Calculated electron affinity and band gap for films that contain tellurium

This table covers 17 films that contain tellurium. Listed are electron affinity and band gap, calculated at the LDA level with SIESTA. Crystal structures were relaxed beforehand with PBEsol.

| crystal | crystal structure | film | electron affinity (eV) | band gap (eV) |
|---|---|---|---|---|
| PdPtTe4(010) | P2_1/c | 6.8 Å | 4.84 | 0.21 |
| AlInTeC(11-20) | R3m | 5.8 Å | 4.41 | 0.30 |
| Al2TeC(11-20) | R3m | 9.0 Å | 4.04 | 0.41 |
| YAgTe2(100) | P-42_1m | 10.4 Å | 4.76 | 0.50 |
| MnZnCdTe3(010) | Imm2 | 4.4 Å | 4.34 | 0.54 |
| Ag2SnTe3(100) | Imm2 | 4.6 Å | 4.24 | 0.66 |
| Hg4TeSeS2(010) | Cm | 10.8 Å | 4.64 | 0.68 |
| PbTe(001) | rock salt | 16.1 Å | 3.96 | 0.79 |
| GeSnTeSe(11-20) | R3m | 4.2 Å | 4.02 | 0.83 |
| Pb5Te2S3(11-20) | R-3m | 8.6 Å | 3.75 | 1.01 |
| CdHgTeS(11-20) | R3m | 6.6 Å | 4.35 | 1.22 |
| Cd3HgTe4(010) | Cm | 11.5 Å | 4.05 | 1.30 |
| Pb2TeS(11-20) | R-3m | 4.4 Å | 3.51 | 1.43 |
| Zn4HgTe2Se3(11-20) | R3m | 8.3 Å | 4.01 | 1.55 |
| Cd2TeSe(11-20) | P3m1 | 8.9 Å | 4.09 | 1.60 |
| Zn4CdTe5(11-20) | R3m | 8.7 Å | 3.50 | 1.87 |
| Zn4TeSe2S(11-20) | P3m1 | 6.0 Å | 3.56 | 2.38 |

- The largest electron affinity in the table belongs to PdPtTe4(010) at 4.84 eV, the smallest to Zn4CdTe5(11-20) at 3.50 eV.
- The table shows a tendency for electron affinity to be smaller where band gap is larger.
- CdHgTeS(11-20) and Al2TeC(11-20) run against this tendency. CdHgTeS(11-20) has the larger band gap, 1.22 eV against 0.41 eV, yet its electron affinity is larger: 4.35 eV against 4.04 eV.
- Cd2TeSe(11-20) and PbTe(001) also break the tendency. Cd2TeSe(11-20) has the larger band gap of the two, 1.60 eV against 0.79 eV, but its electron affinity of 4.09 eV is larger than the 3.96 eV of PbTe(001).
- The 3 crystals that contain lead have a mean electron affinity of 3.74 eV. The others average 4.20 eV.